With GPAW 26.7.0, the band gaps were computed at the HSE06@PBE level for 9 crystals of space group P-43m that contain tellurium, which are collected in the following table. Relaxed structures from PBE served as input for the calculations reported here. Unlike the other columns, the mean atomic mass is determined by the composition alone and does not come from the calculations.

```json
[
  {"crystal": "Mg4TeSe3", "mean atomic mass (u)": 57.7, "band gap (eV)": 2.89},
  {"crystal": "Mg4Te3Se", "mean atomic mass (u)": 69.9, "band gap (eV)": 2.83},
  {"crystal": "Mg3ZnTe4", "mean atomic mass (u)": 81.1, "band gap (eV)": 2.56},
  {"crystal": "Mg3CdTe4", "mean atomic mass (u)": 87.0, "band gap (eV)": 2.50},
  {"crystal": "MgZn3Te4", "mean atomic mass (u)": 91.4, "band gap (eV)": 2.04},
  {"crystal": "Zn4TeSe3", "mean atomic mass (u)": 78.3, "band gap (eV)": 1.83},
  {"crystal": "Cd4TeS3", "mean atomic mass (u)": 84.2, "band gap (eV)": 1.45},
  {"crystal": "ZnCd3Te4", "mean atomic mass (u)": 114.1, "band gap (eV)": 1.37},
  {"crystal": "Cd4Te3S", "mean atomic mass (u)": 108.1, "band gap (eV)": 1.19}
]
```

At the upper end of the range of band gap lies Mg4TeSe3 with 2.89 eV. At the lower end lies Cd4Te3S with 1.19 eV. A tendency is seen for the mean atomic mass to be lower where the band gap is larger. One deviation is found for Mg3CdTe4 and Zn4TeSe3. The band gap is 2.50 eV for Mg3CdTe4 and 1.83 eV for Zn4TeSe3, while the mean atomic mass is 87.0 u and 78.3 u, so the mean atomic mass of Mg3CdTe4 is higher despite its larger band gap. A mean band gap of 2.56 eV is obtained for the 5 crystals that contain magnesium, compared with 1.46 eV for the others.